The table below lists the longitudinal speed of sound, band gap and transverse speed of sound of 6 crystals of space group R-3m that contain calcium, all calculated with PBEsol in SIESTA.

```
crystal     longitudinal speed of sound (km/s)  band gap (eV)  transverse speed of sound (km/s)
SrCa                                       3.5            0.0                              1.56
CaLi4CdSn2                                 3.8            0.0                              2.16
CaLi4CdSi2                                 4.8            0.0                              2.44
Ca2PCl                                     5.4            1.4                              3.13
Ca2PBr                                     4.8            1.5                              2.79
Ca2PI                                      4.5            1.6                              2.62
```

In the series Ca2PCl 1.4 eV, Ca2PBr 1.5 eV, Ca2PI 1.6 eV, one element moves down its group of the periodic table, and the band gap rises at each step. Crystals with a higher transverse speed of sound mostly have a larger band gap as well, although this is a tendency rather than a strict rule. Ca2PCl and Ca2PI go against this. The transverse speed of sound is higher for Ca2PCl (3.13 km/s) than for Ca2PI (2.62 km/s), whereas the band gap of Ca2PCl, 1.4 eV, is smaller than that of Ca2PI, 1.6 eV. If we take only the 3 crystals that contain phosphorus, we find a mean band gap of 1.5 eV, compared with 0.0 eV for all others.